**Calculated Young's modulus, bulk modulus and minimum optical phonon frequency of crystals that contain scandium**

The following table summarises calculated Young's modulus, bulk modulus and minimum optical phonon frequency for 12 crystals that contain scandium, obtained with PET-OMAD-S in UPET 0.3.1.

```
crystal,structure,Young's modulus (GPa),bulk modulus (GPa),min. optical phonon at Γ (cm⁻¹)
ScCu2,I4/mmm,122.9,108.28,163.32
ScGaCu2,Heusler,95.4,108.57,120.24
ScAl6Cu6,Immm,163.1,111.99,87.10
ScTaGa2Si2,C2,121.9,121.31,98.07
ScInN2,Pmc2_1,115.1,136.37,77.02
ScNbSi2,Pmc2_1,217.1,137.63,139.23
Sc2AlGa2N5,I-4m2,173.6,165.01,98.62
YSc3In3N7,R3m,266.7,180.86,62.34
ScInN2,P4/nmm,280.0,183.08,112.03
Y2ScAlN4,R-3m,269.2,184.13,102.11
Sc6GaN7,R-3m,316.6,191.53,83.92
Sc4GaInN6,Cm,293.2,196.65,107.37
```

Among all entries, the highest bulk modulus is found for Sc4GaInN6 and the lowest bulk modulus for ScCu2, with values of 196.65 GPa and 108.28 GPa respectively. The bulk modulus and the Young's modulus broadly rise together. Where the bulk modulus is higher, the Young's modulus is usually higher too. The trend does not hold for every pair. For ScInN2 (Pmc2_1) the bulk modulus is 136.37 GPa, higher than the 108.28 GPa of ScCu2, but the Young's modulus of ScInN2 (Pmc2_1) is 115.1 GPa, which is lower than the 122.9 GPa found for ScCu2. Separating the table into the 7 crystals that contain nitrogen and the rest gives mean values of the bulk modulus of 176.80 GPa and 117.56 GPa respectively. Comparing ScInN2 (Pmc2_1) with ScNbSi2 is instructive here: their bulk modulus differs only slightly, 136.37 GPa against 137.63 GPa, while their Young's modulus is clearly different, 115.1 GPa against 217.1 GPa.